## Band gap, ionisation energy and electron affinity of films that contain nitrogen

For 10 films that contain nitrogen, we calculated the band gap, ionisation energy and electron affinity. The calculations used revPBE and were carried out in SIESTA. The crystal structures were relaxed beforehand with PBE.

| crystal | crystal structure | film | band gap (eV) | ionisation energy (eV) | electron affinity (eV) |
|---|---|---|---|---|---|
| Al3GaPN3(11-20) | P3m1 | 5.0 Å | 1.25 | 5.0 | 3.7 |
| B2PN(11-20) | R3m | 5.8 Å | 1.21 | 5.3 | 4.1 |
| GaN(10-10) | wurtzite | 11.2 Å | 1.58 | 5.4 | 3.8 |
| Ca3BN3(110) | P4/mmm | 10.1 Å | 1.08 | 2.3 | 1.2 |
| YSc2N3(010) | Immm | 7.0 Å | 0.23 | 2.9 | 2.7 |
| Sc4InN5(110) | I4/mmm | 4.6 Å | 1.06 | 3.4 | 2.4 |
| Sc2AlN3(001) | Immm | 18.5 Å | 0.71 | 2.8 | 2.1 |
| SiGeN2O(100) | P2_1 | 4.8 Å | 2.72 | 6.7 | 4.0 |
| YSc4N5(100) | C2/m | 9.4 Å | 0.65 | 3.3 | 2.6 |
| YScInN3(11-20) | P3m1 | 10.1 Å | 1.07 | 3.2 | 2.1 |

As a rule, the ionisation energy is higher where the electron affinity is larger. Compare YSc2N3(010) with Sc4InN5(110). The electron affinity is 2.7 eV for YSc2N3(010) and 2.4 eV for Sc4InN5(110). The ionisation energy is 2.9 eV for YSc2N3(010) and 3.4 eV for Sc4InN5(110). So YSc2N3(010) has the larger electron affinity but the lower ionisation energy. Split the table in two. The 5 crystals that contain scandium average 2.4 eV in electron affinity, and the remaining ones average 3.4 eV.